Computed data for crystals that contain arsenic: transverse speed of sound, longitudinal speed of sound and mean nearest-neighbour distance

We calculated the transverse speed of sound, longitudinal speed of sound and mean nearest-neighbour distance of 8 crystals that contain arsenic with PET-OMat-S+D3(BJ) in UPET 0.3.1. The table collects the results.

```
crystal,transverse speed of sound (km/s),longitudinal speed of sound (km/s),mean nearest-neighbour distance (Å)
Al4GaAs5 (Imm2),3.14,5.6,2.4548
In5AsP4 (Imm2),2.45,4.5,2.5590
Co2SbAsS2 (P2_1),3.58,6.1,2.3078
Al3In3Sb2As3P (P31m),2.42,4.5,2.5107
AlGa2As3 (Cm),2.91,5.1,2.4562
Al3SbAs2 (C222),2.98,5.4,2.4987
Al3SbAs2 (C222_1),3.00,5.4,2.4933
Al2In5As6P (Imm2),2.42,4.5,2.5617
```

In general, the mean nearest-neighbour distance is smaller for crystals whose longitudinal speed of sound is higher. Against this tendency, Al3SbAs2 (C222) has a higher longitudinal speed of sound than AlGa2As3 (5.4 km/s and 5.1 km/s) and still a larger mean nearest-neighbour distance (2.4987 Å and 2.4562 Å). The mean nearest-neighbour distance is largest for Al2In5As6P (2.5617 Å) and smallest for Co2SbAsS2 (2.3078 Å).